For 11 films that contain silicon, we calculated the surface energy and mean nearest-neighbour distance with PET-OMat-S, using UPET. The results are given below.

```
crystal          crystal structure    film  surface energy (J/m²)  mean nearest-neighbour distance (Å)
Cr2MoSi6(001)                 C222   6.4 Å                   1.75                               2.4977
TiVSi2Ge2(100)                  C2   6.2 Å                   1.58                               2.5181
Lu2Si2O7(110)                 C2/m  16.0 Å                   0.97                               1.7387
Ba2SrSi6(11-20)              P-3m1   6.0 Å                   0.52                               2.7513
SiC3(11-20)                    R3m   8.5 Å                   1.87                               1.5911
HfPtSi(010)                   Pnma   5.9 Å                   2.11                               2.5281
VReSi4(100)                   C2/m   7.7 Å                   2.24                               2.5244
ZrSi(010)                     Pnma   3.8 Å                   1.84                               2.5595
CoNiSi2(010)                Pmn2_1  10.3 Å                   2.36                               2.2807
NbSi2(0001)                 P6_222   8.8 Å                   1.87                               2.5627
SrZnPdSi2(100)               I-4m2   4.3 Å                   0.86                               2.5222
```

Of the crystals in the table, Ba2SrSi6(11-20) has the largest mean nearest-neighbour distance (2.7513 Å) and SiC3(11-20) the smallest mean nearest-neighbour distance (1.5911 Å). Across these crystals, the surface energy does not follow the mean nearest-neighbour distance in any clear way. The mean nearest-neighbour distance of ZrSi(010) (2.5595 Å) is close to that of SrZnPdSi2(100) (2.5222 Å), whereas their surface energy differs clearly, 1.84 J/m² compared with 0.86 J/m².